# Table: mean nearest-neighbour distance, work function and surface energy of films with (100) faces

This table collects calculated mean nearest-neighbour distance, work function and surface energy for 7 films with (100) faces. The calculations used r2SCAN and were carried out in the unnamed plane-wave code.

| crystal | crystal structure | film | mean nearest-neighbour distance (Å) | work function (eV) | surface energy (J/m²) |
|---|---|---|---|---|---|
| ScZnPd(100) | Cmcm | 8.5 Å | 2.6468 | 3.99 | 1.55 |
| Cu3Sb(100) | Pmmn | 6.4 Å | 2.5505 | 4.55 | 0.73 |
| VNi2(100) | Immm | 6.2 Å | 2.3915 | 4.41 | 2.88 |
| LaNi2P2(100) | I4/mmm | 4.0 Å | 2.3234 | 3.41 | 1.34 |
| RhP2(100) | P2_1/c | 5.3 Å | 2.2107 | 5.11 | 1.24 |
| SrCu2O3(100) | Pmmn | 9.9 Å | 1.9888 | 4.24 | 1.04 |
| NbWO4(100) | Cmmm | 14.0 Å | 1.9636 | 4.88 | 1.51 |

The data give no clear connection between surface energy and work function. At 2.88 J/m², the surface energy of VNi2(100) is the highest in the set. The surface energy of Cu3Sb(100), 0.73 J/m², is the lowest.